Computed values for sheets that contain selenium: layer spacing and minimum direct gap

For 12 sheets that contain selenium, we collect here the layer spacing and minimum direct gap as calculated with PBE+D4 using CP2K 2026.2.

\begin{tabular}{lrrr}
\hline
crystal & form & layer spacing (Å) & minimum direct gap (eV) \\
\hline
Bi4Te2Se3S & 2 layers & 9.7636 & 0.46 \\
InSbSe3 & 2 layers & 9.2807 & 0.84 \\
InSe & turned 180°, Se over a hollow & 8.2696 & 1.04 \\
Sb2Te2Se & 3 layers & 9.7322 & 0.34 \\
Bi2TeSe2 & 2 layers & 9.8079 & 0.58 \\
Bi2Sb2Te3Se3 & 2 layers & 9.9007 & 0.41 \\
Ga2TeSe & 2 layers & 8.3918 & 1.06 \\
Bi2SbAsTe5Se & 2 layers & 9.9524 & 0.47 \\
Bi2Se3 & turned 180°, Se over Bi & 9.6513 & 0.63 \\
Bi2Te2Se & 2 layers & 10.0172 & 0.60 \\
BiSbTe2Se & 2 layers & 9.9283 & 0.51 \\
GaSe & 2 layers & 7.9382 & 1.52 \\
\hline
\end{tabular}

Looking down the table, the crystals with a larger minimum direct gap mostly show a smaller layer spacing. Bi2Te2Se does not fit this tendency: its minimum direct gap is larger than that of Sb2Te2Se (0.60 eV against 0.34 eV), yet its layer spacing is larger (10.0172 Å against 9.7322 Å). Among these crystals, GaSe has the largest minimum direct gap at 1.52 eV, while Sb2Te2Se has the smallest at 0.34 eV.